### Calculated band gap and lattice parameter c of crystals of space group I-42m that contain oxygen

Calculated values of band gap and lattice parameter c for 7 crystals of space group I-42m that contain oxygen are collected in the table. The calculations used PBE in the unnamed code.

```
crystal    band gap (eV)  c (Å)
BaCaSn2O6          1.444   8.35
SrTi2PbO6          1.946   7.92
YAl2BiO6           2.704   7.60
SrZr2PbO6          3.372   8.42
SrHf2PbO6          3.441   8.37
Na3PO4             3.820   9.12
ZrHf3O8            4.455  10.54
```

On the whole, the crystals with a larger band gap are also those with a larger lattice parameter c, with some exceptions. Against the trend, the lattice parameter c of YAl2BiO6 (7.60 Å) is smaller than that of BaCaSn2O6 (8.35 Å), even though the band gap of YAl2BiO6 is larger, 2.704 eV against 1.444 eV.